This table holds calculated volume per atom and band gap for 13 crystals that contain oxygen. The method was optB88-vdW, and the program was SIESTA.

```
crystal,structure,volume per atom (Å³),band gap (eV)
Ba3TaRhO7,I4mm,15.250,0.00
Sr2NbSnO6,P4/mmm,13.976,0.00
HfHgCO,P3m1,17.238,0.26
PbO,zinc blende,23.012,0.53
Sb2O3,Pmmn,16.744,0.76
BaTiO3,P4mm,13.197,1.77
BaTi2PbO6,P4/mmm,12.739,1.84
HfTi3O8,C2/m,11.113,1.88
NbInO4,P-4m2,11.649,1.90
Hf3N2O3,Cmcm,14.130,3.22
ZrHf3O8,P-4m2,11.329,4.22
LiAlO2,P4_12_12,10.811,4.62
HfSiO4,I4_1/amd,10.962,5.20
```

A larger volume per atom usually goes with a smaller band gap in this table. Compare Sb2O3 and Sr2NbSnO6. Sb2O3 has the larger volume per atom, 16.744 Å³ against 13.976 Å³. Its band gap, 0.76 eV, is still larger than the 0.00 eV of Sr2NbSnO6.

Likewise, Hf3N2O3 does not follow the tendency when set against BaTi2PbO6. Its volume per atom is 14.130 Å³, while BaTi2PbO6 has 12.739 Å³. So Hf3N2O3 has the larger volume per atom. Its band gap of 3.22 eV is still larger than the 1.84 eV of BaTi2PbO6. The volume per atom spans from 10.811 Å³ for LiAlO2 to 23.012 Å³ for PbO. HfTi3O8 and HfSiO4 nearly match in volume per atom (11.113 Å³, 10.962 Å³). In band gap they are well apart (1.88 eV, 5.20 eV). These results say nothing about whether each crystal can be made. Some of the crystals are only known on paper.